Volume per atom and density of crystals that contain potassium

For 13 crystals that contain potassium we calculated the volume per atom and density with SevenNet-l3i5, using SevenNet, and the results are collected in the table below. The mean atomic mass needs no calculation, as it follows from the formula alone.

```
crystal,volume per atom (Å³),density (g/cm³),mean atomic mass (u)
K3Nb3B2O12 (P31m),13.914,3.638,30.48
K3As5O9 (P31m),20.888,2.974,37.41
KZr2BiO6 (P4/mmm),14.552,6.008,52.65
KBH4 (F-43m),12.581,1.187,8.99
KLaPdO3 (C2/m),16.642,5.528,55.40
KLaZr2O6 (Imm2),14.396,5.265,45.64
K2Na3F5 (R-3m),15.536,2.588,24.22
KNbO3 (P4mm),13.661,4.376,36.00
Rb2KInF6 (Fm-3m),20.147,3.617,43.88
KLiBi2O6 (R32),14.223,6.538,56.00
K2TaBiO6 (Fm-3m),14.072,6.657,56.41
KAg2SbTe4 (I-42m),36.811,5.002,110.87
KAs4IO6 (P6/mmm),20.020,3.882,46.81
```

Of all the crystals listed, K2TaBiO6 has the highest density (6.657 g/cm³) and KBH4 the lowest (1.187 g/cm³). On the whole, crystals with a higher density also tend to have a higher mean atomic mass, although the trend is not without exceptions. KZr2BiO6 and KAg2SbTe4 run against this tendency. Although the density of KZr2BiO6 is higher, 6.008 g/cm³ as against 5.002 g/cm³, its mean atomic mass (52.65 u) is lower than that of KAg2SbTe4 (110.87 u). That KAg2SbTe4 is less dense than KZr2BiO6 while having heavier atoms follows from the larger volume per atom of KAg2SbTe4, 36.811 Å³ against 14.552 Å³, as density is mean atomic mass over volume per atom. K3Nb3B2O12 and K3As5O9 also go against the tendency: K3Nb3B2O12 has the higher density (3.638 g/cm³ against 2.974 g/cm³), yet its mean atomic mass is lower than that of K3As5O9 (30.48 u against 37.41 u). Density is the mean atomic mass divided by the volume per atom, and this explains why K3As5O9 is less dense than K3Nb3B2O12 despite its heavier atoms: each atom takes up more room, 20.888 Å³ compared with 13.914 Å³. Taken as a group, the 3 crystals that contain bismuth average 6.401 g/cm³ in density, against 3.806 g/cm³ for all other entries.